## A comparison of volume per atom and formation energy among crystals that contain sulfur

The entries of the following table give the volume per atom and formation energy of 13 crystals that contain sulfur, as computed with rev-vdW-DF2 in VASP 6.6.1. The mean atomic mass listed in the table is obtained from the formula, not from the calculations.

| crystal | structure | volume per atom (Å³) | mean atomic mass (u) | formation energy (eV/atom) |
|---|---|---|---|---|
| NaBS2 | Pmc2_1 | 21.31 | 24 | −0.71 |
| Cd2SO4 | P2/c | 16.59 | 46 | −1.27 |
| Y2MgS4 | spinel | 24.41 | 47 | −2.07 |
| Zr3HfS8 | R-3m | 22.90 | 59 | −1.71 |
| PdWSeS3 | P3m1 | 19.06 | 78 | −0.41 |
| WS2 | CdI2 type | 17.83 | 83 | −0.68 |
| NbReSe2S2 | P3m1 | 19.73 | 84 | −0.66 |
| AgBiSCl2 | Cmcm | 23.93 | 84 | −0.75 |
| Cd2Ge2Te2SeS | Pm | 25.20 | 92 | −0.27 |
| In4TeSe2S | P3m1 | 30.74 | 97 | −0.44 |
| CdPb5Se2S4 | Amm2 | 26.18 | 120 | −0.52 |
| Bi4Te3SeS2 | Cm | 30.80 | 136 | −0.35 |
| Ta2W2Te7S | Cm | 25.27 | 138 | −0.27 |

Of the crystals listed, Bi4Te3SeS2 has the largest volume per atom (30.80 Å³), while the smallest volume per atom belongs to Cd2SO4 (16.59 Å³). In these crystals, a higher mean atomic mass generally goes along with a larger volume per atom. Comparing NbReSe2S2 with Y2MgS4 shows a departure from the tendency: NbReSe2S2 has the higher mean atomic mass (84 u versus 47 u) but the smaller volume per atom (19.73 Å³ versus 24.41 Å³).